### Table of mean nearest-neighbour distance and minimum direct gap, sheets that contain oxygen

For 6 sheets that contain oxygen, the mean nearest-neighbour distance and minimum direct gap were calculated with WC in SIESTA 5.4.2. The values are given below.

| crystal | mean nearest-neighbour distance (Å) | minimum direct gap (eV) |
|---|---|---|
| Mg3CdO4 | 2.01 | 2.639 |
| AlClO | 2.02 | 6.250 |
| PbSeO3 | 1.93 | 1.321 |
| CdSn3O4 | 2.19 | 1.881 |
| PdSeO3 | 1.83 | 1.246 |
| Zn3CdO4 | 1.98 | 2.294 |

Minimum direct gap: maximum for AlClO (6.250 eV), minimum for PdSeO3 (1.246 eV). Where the minimum direct gap is larger, the mean nearest-neighbour distance is mostly larger too. An exception is Mg3CdO4: its minimum direct gap is larger than that of CdSn3O4 (2.639 eV against 1.881 eV), yet its mean nearest-neighbour distance is smaller (2.01 Å against 2.19 Å).